**Maximum shift of a host atom and maximum gap near the Fermi level across selenium interstitials**

The table below lists the calculated maximum shift of a host atom and maximum gap near the Fermi level of 10 selenium interstitials. All values were obtained with PBE+D3(BJ) in VASP.

```
crystal     crystal structure                                                                      defect  max. shift of a host atom (Å)  max. gap near the Fermi level (eV)
W5Se4S6                    Cm                                           Se interstitial, cell of 31 atoms                            0.5                               0.875
SnSeS                  P2_1/m  Se interstitial, +1.6% biaxial strain in the (100) plane, cell of 25 atoms                            0.5                               0.573
Se                     P3_121                                           Se interstitial, cell of 28 atoms                            1.1                               0.384
ZrHf2Se3S3               P3m1                                           Se interstitial, cell of 37 atoms                            1.2                               0.474
In2SeS                    R3m                                           Se interstitial, cell of 29 atoms                            1.3                               0.781
HfSnSe2S2                P2/m                                           Se interstitial, cell of 25 atoms                            1.6                               0.432
W4Se7S                   P3m1                                           Se interstitial, cell of 37 atoms                            1.6                               0.376
In4Se3S                  P3m1                                           Se interstitial, cell of 33 atoms                            1.7                               0.373
WSe2                 P6_3/mmc                                           Se interstitial, cell of 25 atoms                            1.7                               0.460
W3Se2S4                  P3m1                                           Se interstitial, cell of 37 atoms                            1.7                               0.350
```

Of all the entries, the Se interstitial in W5Se4S6 shows the largest maximum gap near the Fermi level and the Se interstitial in W3Se2S4 the smallest: 0.875 eV against 0.350 eV. The table points to an inverse tendency: the maximum shift of a host atom mostly declines as the maximum gap near the Fermi level grows. The tendency does not hold everywhere. For the Se interstitial in WSe2, the maximum gap near the Fermi level is 0.460 eV, above the 0.376 eV of the Se interstitial in W4Se7S, but the maximum shift of a host atom of the Se interstitial in WSe2, 1.7 Å, is larger than that of the Se interstitial in W4Se7S, 1.6 Å.